Density and mean nearest-neighbour distance of crystals of space group P3m1 that contain sulfur

The values of density and mean nearest-neighbour distance shown here for 8 crystals of space group P3m1 that contain sulfur were obtained from calculations with LDA, run in VASP. The mean atomic mass in the table comes from the formula of each crystal rather than from the calculations.

| crystal | density (g/cm³) | mean nearest-neighbour distance (Å) | mean atomic mass (u) |
|---|---|---|---|
| HgPbSeS | 7.0 | 2.63 | 129.71 |
| Sn3Se2S4 | 5.2 | 2.60 | 71.37 |
| Hg6TeSe3S2 | 8.1 | 2.59 | 136.01 |
| Hg6SeS5 | 7.9 | 2.53 | 120.23 |
| Mg5CdTe3S3 | 3.7 | 2.53 | 59.41 |
| MgCdS2 | 3.6 | 2.45 | 50.21 |
| Zn4SeS3 | 4.7 | 2.31 | 54.58 |
| Cu2SeS | 5.7 | 2.24 | 59.53 |

Among these crystals, HgPbSeS has the largest mean nearest-neighbour distance, 2.63 Å, and Cu2SeS has the smallest, 2.24 Å. In most pairs of crystals, the one with the larger mean nearest-neighbour distance also has the higher mean atomic mass. The comparison of MgCdS2 with Cu2SeS runs against the tendency: the mean nearest-neighbour distance of MgCdS2 is larger (2.45 Å against 2.24 Å), whereas its mean atomic mass is lower (50.21 u against 59.53 u).